## Results for antimony interstitials: defect formation energy and maximum shift of a host atom

Below are defect formation energy and maximum shift of a host atom of 7 antimony interstitials, all computed with PBEsol using VASP.

| crystal | crystal structure | defect | defect formation energy (eV) | max. shift of a host atom (Å) |
|---|---|---|---|---|
| InB4Sb4P | I-4 | Sb interstitial, cell of 31 atoms | 4.5 | 1.7 |
| Al5Sb3As2 | I-4m2 | Sb interstitial, cell of 31 atoms | 3.1 | 1.8 |
| Al4Sb3P | P-42m | Sb interstitial, −1% biaxial strain in the (001) plane, cell of 33 atoms | 2.9 | 1.2 |
| AlIn4SbAs4 | R3m | Sb interstitial, cell of 31 atoms | 2.8 | 1.9 |
| GaBSb2 | P-4m2 | Sb interstitial, cell of 33 atoms | 2.6 | 1.5 |
| BaTaSbO6 | P312 | Sb interstitial, cell of 28 atoms | 2.6 | 2.0 |
| In3Sb2As | I-4m2 | Sb interstitial, cell of 31 atoms | 2.0 | 1.5 |

Of all entries, the Sb interstitial in InB4Sb4P has the highest defect formation energy, at 4.5 eV, and the Sb interstitial in In3Sb2As the lowest, at 2.0 eV. In this set, the maximum shift of a host atom does not follow the defect formation energy in any clear way.

These defects carry no charge, and their energies assume atoms exchanged with the pure elements.